## Calculated work function and surface energy of films with (110) faces

The work function and surface energy in this table belong to 8 films with (110) faces and result from calculations with r2SCAN in the unnamed code.

```
crystal     crystal structure    film  work function (eV)  surface energy (J/m²)
MoSi2(110)             I4/mmm  13.5 Å                4.10                    2.3
TiCu(110)              P4/nmm   8.8 Å                4.44                    2.0
Au(110)                   fcc  17.2 Å                5.01                    1.1
YBi(110)            rock salt  13.2 Å                3.83                    1.0
IrO2(110)              rutile  12.8 Å                6.04                    1.8
Sc2CN(110)             P4/mmm   4.6 Å                4.18                    1.4
NiW(110)               P4/mmm   5.6 Å                4.35                    3.1
Th(110)                   fcc   7.0 Å                3.17                    1.3
```

The surface energy is highest for NiW(110), at 3.1 J/m², and lowest for YBi(110), at 1.0 J/m². Knowing the work function of a crystal here tells you little about its surface energy. With work functions of 4.10 eV and 4.18 eV, MoSi2(110) and Sc2CN(110) are close in work function, yet their surface energies (2.3 J/m² against 1.4 J/m²) are clearly apart.